# Bulk modulus and transverse speed of sound of crystals of space group Pm

This table brings together 10 crystals of space group Pm and reports their bulk modulus and transverse speed of sound, which we compute with PET-OMat-S in UPET 0.3.1.

```
crystal	bulk modulus (GPa)	transverse speed of sound (km/s)
LiCuBrCl	32.4	1.6
Mg2Zn2Te2SeS	44.5	2.1
Ca2ZnGe3H2	46.3	2.5
AlGaIn4P6	64.5	2.9
AlGa2InAsP3	67.9	3.1
Al2Ga4As5N	69.0	2.9
CuAg5Sn2	74.9	1.3
NiCu2Ag2PdSn2	107.6	1.6
PdPt3Si3Ge	156.0	2.2
VCo8Si2Ge	207.9	3.4
```

Across the table, the bulk modulus and the transverse speed of sound appear unrelated. CuAg5Sn2 has the lowest transverse speed of sound of the set and VCo8Si2Ge the highest, with 1.3 km/s and 3.4 km/s. The 3 crystals that contain copper have a mean transverse speed of sound of 1.5 km/s, the others one of 2.7 km/s.